Density of states near the Fermi level and surface energy of films with (100) faces: calculated values

Please find below the density of states near the Fermi level and surface energy of 8 films with (100) faces, which I calculated with PBEsol in VASP.

| crystal | crystal structure | film | DOS within 0.2 eV of the Fermi level (states/eV per atom) | surface energy (J/m²) |
|---|---|---|---|---|
| NiPdSiGe(100) | Pmn2_1 | 10.0 Å | 0.35 | 1.5 |
| WMoN2(100) | Pmm2 | 12.8 Å | 0.55 | 2.2 |
| BaSrSi4(100) | I-4m2 | 4.5 Å | 0.59 | 0.8 |
| ZrHfAl6(100) | I4mm | 4.0 Å | 0.65 | 1.9 |
| CaCo2Si2(100) | I4/mmm | 9.6 Å | 0.66 | 2.0 |
| Fe2Ni(100) | C2/m | 12.3 Å | 0.95 | 2.4 |
| Zr2Hf2CuAu(100) | C2/m | 16.9 Å | 1.12 | 2.5 |
| TaW(100) | Cmmm | 9.6 Å | 1.24 | 3.8 |

Crystals with a higher density of states near the Fermi level tend, on the whole, to have a higher surface energy as well. For ZrHfAl6(100) and WMoN2(100) the tendency is reversed. The density of states near the Fermi level is 0.65 states/eV per atom for ZrHfAl6(100) and 0.55 states/eV per atom for WMoN2(100), while the surface energy is 1.9 J/m² and 2.2 J/m², so that the surface energy of ZrHfAl6(100) is lower despite its higher density of states near the Fermi level. At 3.8 J/m², the surface energy of TaW(100) is the highest in the table. That of BaSrSi4(100), at 0.8 J/m², is the lowest.